# Crystals of three elements, calculated minimum direct gap, effective hole mass and effective electron mass

Set: 10 crystals of three elements. Quantities: minimum direct gap, effective hole mass and effective electron mass. Source: HSE06 calculations in VASP.

```
crystal,minimum direct gap (eV),hole mass (mₑ),electron mass (mₑ)
SrHfO3 (I4/mcm),5.70,2.01,0.58
SbNO (I2_12_12_1),2.97,3.61,0.46
MgZnSe2 (Pmc2_1),2.94,0.44,0.17
CdSnO3 (R3c),2.51,2.15,0.21
LiPbBr3 (cubic perovskite),2.23,0.16,0.59
InAlN2 (P3m1),2.17,0.56,0.20
ZnGeP2 (I-42d),2.09,0.26,0.33
GaAgTe2 (I-42d),1.19,0.21,0.10
ZnPbP2 (I-42d),0.57,0.10,0.04
ScRhS (half-Heusler),0.35,0.19,0.11
```

A larger minimum direct gap usually goes with a larger effective hole mass in this table. Compare LiPbBr3 and ZnGeP2. LiPbBr3 has the larger minimum direct gap, 2.23 eV against 2.09 eV. Its effective hole mass, 0.16 mₑ, is still smaller than the 0.26 mₑ of ZnGeP2. The minimum direct gap is largest for SrHfO3 and smallest for ScRhS. The two values are 5.70 eV and 0.35 eV.